In this example we look at 9 crystals of 5 elements. For each of them the table gives the volume per atom, formation energy, maximum atomic spin moment and band gap, all calculated with PBEsol using the unnamed plane-wave code.

```
crystal         structure  volume per atom (Å³)  formation energy (eV/atom)  max. spin moment of an atom (μB)  band gap (eV)
TiZnNi3SiO8           R3m                   9.8                       -1.72                             1.514            0.8
HfMn3Fe3SiGe5          P2                  13.1                       -0.36                             1.783            0.0
AlGaCo2Cu2Ru2        P4mm                  12.1                       -0.02                             1.086            0.0
LaYCo4Au4As4           Pm                  16.7                       -0.35                             0.488            0.0
HfMn3Fe3Si4Ge2         P1                  12.5                       -0.51                             1.557            0.0
ZrHfCr2C2N2          P3m1                  10.6                       -0.44                             1.462            0.0
MgHf2CdFe4Re4          P1                  14.9                       -0.05                             1.438            0.0
BaCaInRuO6          F-43m                  13.2                       -1.92                             1.625            0.3
LaYCo4Cu4As4           Pm                  14.4                       -0.44                             0.786            0.0
```

The formation energy and the band gap generally move in opposite directions here: where the formation energy is higher, the band gap is usually smaller. The comparison of TiZnNi3SiO8 with BaCaInRuO6 goes against the trend. Although TiZnNi3SiO8 has the higher formation energy of the two, -1.72 eV/atom rather than -1.92 eV/atom, its band gap is larger: 0.8 eV against 0.3 eV. Reading down the column, we find that the formation energy is highest for AlGaCo2Cu2Ru2, at -0.02 eV/atom, and lowest for BaCaInRuO6, at -1.92 eV/atom. It is common for PBEsol to underestimate band gaps, so the values here are usually smaller than measured ones.